Results for crystals that contain boron: density and mean nearest-neighbour distance

For this sheet I ran MACE-MPA-0 calculations in MACE 0.3.16 on 12 crystals that contain boron. The table gives the resulting density and mean nearest-neighbour distance. Unlike the other columns, the mean atomic mass comes from the formula and not from any calculation.

| crystal | structure | density (g/cm³) | mean nearest-neighbour distance (Å) | mean atomic mass (u) |
|---|---|---|---|---|
| FeCoMo4B4 | P4/m | 8.72 | 2.12 | 54.2 |
| GdCo4B4 | P4_2/nmc | 8.25 | 2.01 | 48.5 |
| Mn3B4 | Immm | 6.55 | 1.90 | 29.7 |
| Ga2InBN4 | Cm | 6.05 | 1.79 | 40.1 |
| B3Sb2As | I-4m2 | 5.73 | 2.20 | 58.5 |
| InBAs2 | P-4m2 | 5.47 | 2.30 | 68.9 |
| GaB2N3 | P3m1 | 4.86 | 1.60 | 22.2 |
| B2SbP | R3m | 4.79 | 2.05 | 43.6 |
| LaScB6C6 | R3m | 3.96 | 1.67 | 22.9 |
| Sc3Al3GaB5N12 | P31m | 3.70 | 1.70 | 21.2 |
| B6AsP2N3 | Cm | 3.66 | 1.71 | 20.3 |
| Na2AlBS4 | I-4 | 2.23 | 2.20 | 26.5 |

The mean nearest-neighbour distance ranges from 1.60 Å for GaB2N3 up to 2.30 Å for InBAs2. Crystals with a larger mean nearest-neighbour distance mostly have a higher mean atomic mass as well. Not every pair follows this. For Na2AlBS4 the mean nearest-neighbour distance is 2.20 Å and for GdCo4B4 it is 2.01 Å, so Na2AlBS4 has the larger mean nearest-neighbour distance, yet the mean atomic mass of Na2AlBS4, 26.5 u, is lower than that of GdCo4B4, 48.5 u.